**Mean nearest-neighbour distance, electron affinity and band gap of films with (11-20) faces**

For 9 films with (11-20) faces, the mean nearest-neighbour distance, electron affinity and band gap were calculated with PBEsol using GPAW. The results are given in the table.

| crystal | crystal structure | film | mean nearest-neighbour distance (Å) | electron affinity (eV) | band gap (eV) |
|---|---|---|---|---|---|
| Al2BiAs(11-20) | P3m1 | 8.5 Å | 2.52 | 3.8 | 0.980 |
| HgCdSe2(11-20) | P3m1 | 4.3 Å | 2.56 | 3.9 | 1.761 |
| YCuTe2(11-20) | P3m1 | 6.4 Å | 2.65 | 4.0 | 0.620 |
| AlBP2(11-20) | P3m1 | 10.5 Å | 2.05 | 4.2 | 0.648 |
| Al2GaAs3(11-20) | P3m1 | 8.0 Å | 2.44 | 4.3 | 1.010 |
| ScInSe3(11-20) | P6_3/mmc | 6.5 Å | 2.56 | 4.4 | 0.776 |
| In2CS(11-20) | P3m1 | 5.7 Å | 2.24 | 4.6 | 0.199 |
| MnZnS2(11-20) | P3m1 | 5.8 Å | 2.29 | 4.6 | 0.385 |
| CdSnP2(11-20) | P3m1 | 6.2 Å | 2.47 | 5.2 | 0.146 |

The band gap tends to decrease as the electron affinity increases: crystals whose electron affinity is larger mostly have a smaller band gap. Although the electron affinity of Al2GaAs3(11-20) (4.3 eV) is larger than that of YCuTe2(11-20) (4.0 eV), the band gap of Al2GaAs3(11-20) (1.010 eV) is larger than that of YCuTe2(11-20) (0.620 eV). HgCdSe2(11-20) has the largest band gap of all entries, 1.761 eV, while CdSnP2(11-20) has the smallest band gap, 0.146 eV.